Let's look at 12 crystals of space group P3m1 that contain nitrogen. We use Quantum ESPRESSO with PBE to calculate their density, lattice parameter a and formation energy, and the table sums them up. Unlike the other columns, the mean atomic mass follows from the formula rather than from the calculations.

<table>
<tr><th>crystal</th><th>mean atomic mass (u)</th><th>density (g/cm³)</th><th>a (Å)</th><th>formation energy (eV/atom)</th></tr>
<tr><td>TaNbN</td><td>96.0</td><td>11.64</td><td>3.1229</td><td>-0.831</td></tr>
<tr><td>In3AsPN</td><td>77.4</td><td>5.44</td><td>4.0555</td><td>0.033</td></tr>
<tr><td>TaMoCN</td><td>75.7</td><td>11.67</td><td>2.9331</td><td>-0.445</td></tr>
<tr><td>TaNbN2</td><td>75.5</td><td>9.51</td><td>3.1690</td><td>-0.783</td></tr>
<tr><td>HgSiPN</td><td>68.4</td><td>6.41</td><td>3.6367</td><td>0.156</td></tr>
<tr><td>HfTaNb4N6</td><td>67.9</td><td>10.29</td><td>3.1460</td><td>-1.190</td></tr>
<tr><td>Zr3Hf2NbN6</td><td>67.3</td><td>9.52</td><td>3.1416</td><td>-1.601</td></tr>
<tr><td>HfTiNbN3</td><td>60.2</td><td>9.32</td><td>3.1243</td><td>-1.484</td></tr>
<tr><td>Ta2Cr3CN4</td><td>58.6</td><td>10.33</td><td>2.8333</td><td>-0.534</td></tr>
<tr><td>Y3Sc2GaN6</td><td>42.5</td><td>5.52</td><td>3.3283</td><td>-1.433</td></tr>
<tr><td>Al3As2N</td><td>40.8</td><td>3.59</td><td>3.7527</td><td>-0.399</td></tr>
<tr><td>ScAlInN3</td><td>38.1</td><td>5.76</td><td>3.1484</td><td>-0.834</td></tr>
</table>

The table shows a clear tendency. Crystals whose lattice parameter a is larger mostly have a density that is lower. Take HfTaNb4N6 and HfTiNbN3. The lattice parameter a of HfTaNb4N6 is larger, 3.1460 Å against 3.1243 Å, but its density, 10.29 g/cm³, is higher than that of HfTiNbN3, 9.32 g/cm³. Among these crystals, 5 contain tantalum. Their lattice parameter a averages 3.0409 Å, compared with 3.4554 Å for the others. Volumes from PBE are usually slightly larger than the measured ones, so the densities end up slightly low.